## Calculated volume per atom and band gap of crystals that contain aluminium

Below are the volume per atom and band gap for 8 crystals that contain aluminium. I obtained every value from r2SCAN+rVV10 calculations run in VASP 6.6.1.

| crystal | volume per atom (Å³) | band gap (eV) |
|---|---|---|
| AlGa3Ir4 (Im-3m) | 13.7 | 0.0 |
| AlBBiAs (P3m1) | 21.9 | 0.2 |
| Al2B4Sb3N3 (Amm2) | 16.8 | 0.0 |
| Al2TeSe (R3m) | 28.1 | 1.3 |
| TiNbAl2 (P4/mmm) | 16.3 | 0.0 |
| NbAl3 (I4/mmm) | 15.7 | 0.0 |
| AlBSbAs (Pmm2) | 20.7 | 0.0 |
| AlPd3Bi2I2 (I-4m2) | 25.0 | 0.0 |

Of the crystals in the table, Al2TeSe has the largest volume per atom (28.1 Å³) and AlGa3Ir4 the smallest volume per atom (13.7 Å³). I see a general tendency for a larger band gap to go with a larger volume per atom. I note an exception in AlBBiAs compared with AlPd3Bi2I2: its band gap is larger (0.2 eV versus 0.0 eV), while its volume per atom is smaller (21.9 Å³ versus 25.0 Å³). Whether all of these crystals can actually be made is not shown by calculations like these, and some of them exist only on paper.